The work function and density of states near the Fermi level of films that contain oxygen from calculation

All values in the table were calculated with LDA in SIESTA and give the work function and density of states near the Fermi level of 19 films that contain oxygen. Structural relaxation was carried out beforehand with PBE.

| crystal | crystal structure | film | work function (eV) | DOS within 0.2 eV of the Fermi level (states/eV per atom) |
|---|---|---|---|---|
| NbO2(100) | C2/m | 18.5 Å | 3.16 | 0.3 |
| Ti2O3(0001) | R-3c | 4.7 Å | 3.63 | 0.6 |
| Nb2CO(11-20) | P-6m2 | 4.5 Å | 3.65 | 0.8 |
| HfNbO4(010) | Pmmn | 3.6 Å | 3.78 | 0.2 |
| Fe2O3(0001) | R-3c | 8.9 Å | 4.13 | 1.1 |
| Fe2NiNO(110) | I4mm | 5.9 Å | 4.58 | 1.0 |
| Hf3WO8(100) | Cmmm | 6.8 Å | 4.68 | 0.4 |
| TaVO4(100) | Cmmm | 6.6 Å | 4.75 | 0.3 |
| HfWO4(010) | Cmmm | 3.5 Å | 4.91 | 0.5 |
| CoPdSeO(11-20) | R3m | 4.8 Å | 5.17 | 1.2 |
| TaWO4(010) | Cmmm | 3.6 Å | 5.40 | 0.6 |
| TiTaO4(010) | Cmmm | 3.4 Å | 5.55 | 0.4 |
| Ca3Cu2Cl2O4(101) | I4/mmm | 7.6 Å | 5.57 | 0.4 |
| TaNb3O8(010) | Cmmm | 3.5 Å | 5.68 | 0.6 |
| IrWO4(001) | P2_1/c | 7.8 Å | 5.68 | 0.5 |
| VO2(100) | rutile | 9.2 Å | 6.03 | 0.5 |
| IrO2(100) | rutile | 11.4 Å | 6.28 | 0.8 |
| TiRuO4(100) | P-42_1m | 7.0 Å | 6.50 | 0.8 |
| PtIrO4(100) | P-42_1m | 6.9 Å | 6.80 | 0.8 |

Among these crystals, PtIrO4(100) has the largest work function, at 6.80 eV, and NbO2(100) the smallest work function, at 3.16 eV. In this set, the work function does not follow the density of states near the Fermi level in any clear way. Averaged over the 3 crystals that contain iridium, the work function is 6.25 eV. The remaining crystals average 4.82 eV.